The following table contains calculated values of volume per atom, density and density of states near the Fermi level for 14 crystals of space group Fm-3m. The calculations were carried out in the unnamed plane-wave code with PBEsol. It should be kept in mind that the mean atomic mass follows from the formula and is not a result of the calculations.

| crystal | volume per atom (Å³) | density (g/cm³) | mean atomic mass (u) | DOS within 0.2 eV of the Fermi level (states/eV per atom) |
|---|---|---|---|---|
| Hf2Ga6C | 15.888 | 9.143 | 87 | 0.6 |
| AlFe6BiN2 | 11.257 | 8.837 | 60 | 1.0 |
| Cr6Cu2CN | 10.614 | 7.276 | 47 | 1.3 |
| LiPd7 | 14.242 | 10.958 | 94 | 1.5 |
| Rb2AgPdF6 | 16.132 | 5.139 | 50 | 0.4 |
| La2TiFeO6 | 11.868 | 6.681 | 48 | 0.3 |
| Sr2MgReS6 | 21.446 | 4.476 | 58 | 0.6 |
| LiOsGe2O6 | 10.930 | 6.661 | 44 | 0.3 |
| Na2AgPdF6 | 15.360 | 4.046 | 37 | 0.4 |
| Ni3Pd | 11.636 | 10.078 | 71 | 1.6 |
| Ti6AlSnC2 | 14.483 | 5.239 | 46 | 0.7 |
| AlFe3 | 11.343 | 7.119 | 49 | 0.9 |
| LaH3 | 10.403 | 5.664 | 35 | 0.0 |
| K2AgPdF6 | 15.761 | 4.282 | 41 | 0.4 |

The lowest density of states near the Fermi level in this set, 0.0 states/eV per atom, belongs to LaH3, and the highest density of states near the Fermi level, 1.6 states/eV per atom, belongs to Ni3Pd. As a rule, crystals with a higher mean atomic mass are seen to have a higher density of states near the Fermi level as well, although there are exceptions. The trend does not hold everywhere. Compared with Cr6Cu2CN, Hf2Ga6C has a higher mean atomic mass (87 u against 47 u), but its density of states near the Fermi level is lower (0.6 states/eV per atom against 1.3 states/eV per atom).